Calculated volume per atom and density for crystals of space group I4/m

The table below covers 7 crystals of space group I4/m. Its columns give the volume per atom and density. None of these values was measured. They come from PET-MAD-S 1.6 calculations in UPET 0.3.1. The column for mean atomic mass needs no calculation. The formula gives it directly.

```
crystal    mean atomic mass (u)  volume per atom (Å³)  density (g/cm³)
V4N5                      30.42                   9.0             5.60
Sr2TiSnO6                 43.78                  12.6             5.77
MoTeO6                    39.94                  13.0             5.09
ScAg4                     95.29                  17.9             8.86
Nb4N5                     49.07                  11.2             7.26
Ta4N5                     88.20                  11.2            13.04
Ga2Te5                   111.06                  32.4             5.69
```

The volume per atom spans a range from 9.0 Å³ for V4N5 to 32.4 Å³ for Ga2Te5. Crystals with a larger volume per atom tend to have a higher mean atomic mass as well. Take MoTeO6 and Ta4N5. The volume per atom of MoTeO6 is larger, 13.0 Å³ against 11.2 Å³. But its mean atomic mass is lower, 39.94 u against 88.20 u. The mean volume per atom is 10.5 Å³ for the 3 crystals that contain nitrogen. It is 19.0 Å³ for all the others.